**Bulk modulus, elastic constant C11 and transverse speed of sound of crystals that contain carbon**

For 10 crystals that contain carbon, we calculated the bulk modulus, elastic constant C11 and transverse speed of sound with SevenNet-l3i5 in SevenNet, and the results are collected in the table below.

| crystal | structure | bulk modulus (GPa) | C11 (GPa) | transverse speed of sound (km/s) |
|---|---|---|---|---|
| Hf2TaNb2C5 | R3m | 277.5 | 482.3 | 3.9 |
| Nb5MoC3N3 | P3m1 | 277.1 | 431.7 | 3.6 |
| ZrHf4CN4 | R3m | 259.4 | 430.4 | 3.3 |
| TiCrC2 | R-3m | 251.1 | 407.5 | 4.7 |
| Mo2AlC | P-6m2 | 219.1 | 324.4 | 3.2 |
| Ti3Nb3Al2C4 | P3m1 | 180.3 | 316.9 | 4.0 |
| NbSiC2 | R3m | 189.6 | 308.8 | 3.7 |
| ZrNbSiC | R3m | 169.3 | 285.3 | 3.6 |
| Si5GeSnC5 | P3m1 | 162.6 | 262.9 | 4.2 |
| Y6Al2C | Fm-3m | 55.4 | 72.9 | 2.0 |

Crystals with a higher bulk modulus tend to have a higher elastic constant C11 as well. Exceptions do occur. NbSiC2 has a higher bulk modulus than Ti3Nb3Al2C4 (189.6 GPa against 180.3 GPa), yet its elastic constant C11 is lower (308.8 GPa against 316.9 GPa). At 277.5 GPa, the bulk modulus of Hf2TaNb2C5 is the highest in the table. That of Y6Al2C, 55.4 GPa, is the lowest.